## Densities of states near the Fermi level of crystals that contain germanium

The table lists the densities of states near the Fermi level of 8 crystals that contain germanium, calculated with WC in GPAW. Structural relaxation preceded these calculations and used PBEsol. The column of mean atomic mass is taken from the formula of each crystal.

```
crystal,DOS within 0.2 eV of the Fermi level (states/eV per atom),mean atomic mass (u)
VZn2Ge2 (Imm2),0.783,65.39
GePb4C3 (Amm2),0.192,117.18
FeGe (P2_13),0.861,64.24
NiPtGe2 (Pmn2_1),0.299,99.76
ScVGe4 (F222),0.427,64.40
LuVGe4 (F222),0.445,86.07
Ni2Pt2Si3Ge (Pm),0.341,83.05
Cr3Ge (Pm-3n),0.746,57.15
```

As a rule, the mean atomic mass is lower where the density of states near the Fermi level is higher, with some exceptions. Compared with ScVGe4, VZn2Ge2 has the higher density of states near the Fermi level (0.783 states/eV per atom against 0.427 states/eV per atom) and still the higher mean atomic mass (65.39 u against 64.40 u). The highest density of states near the Fermi level is found for FeGe and the lowest for GePb4C3, with 0.861 states/eV per atom and 0.192 states/eV per atom.